## Computed minimum direct gap, ionisation energy and electron affinity of films that contain tellurium

This table gives calculated values of the minimum direct gap, ionisation energy and electron affinity for 6 films that contain tellurium. The calculations used optB86b-vdW and were carried out in VASP 6.6.1. Structural relaxation preceded these calculations and was performed with r2SCAN.

| crystal | crystal structure | film | minimum direct gap (eV) | ionisation energy (eV) | electron affinity (eV) |
|---|---|---|---|---|---|
| ZnTe(110) | zinc blende | 4.3 Å | 2.3 | 5.484 | 3.19 |
| Zn5TeS4(100) | I-4m2 | 7.8 Å | 1.4 | 5.188 | 3.81 |
| Sn3TeSeS(11-20) | P3m1 | 8.5 Å | 1.1 | 4.664 | 3.85 |
| ZnHgTeSe(11-20) | R3m | 8.6 Å | 1.0 | 5.395 | 4.35 |
| GeSn2Te2Se(11-20) | P3m1 | 6.4 Å | 0.8 | 4.911 | 4.32 |
| PbTe(010) | NiAs type | 15.5 Å | 0.4 | 4.855 | 4.42 |

The table shows a tendency for the electron affinity to decrease as the minimum direct gap increases, such that crystals with a larger minimum direct gap mostly have a smaller electron affinity. A counterexample is provided by ZnHgTeSe(11-20) and GeSn2Te2Se(11-20). With a minimum direct gap of 1.0 eV, ZnHgTeSe(11-20) exceeds the 0.8 eV of GeSn2Te2Se(11-20) in this respect, yet its electron affinity is larger: 4.35 eV, as opposed to 4.32 eV for GeSn2Te2Se(11-20).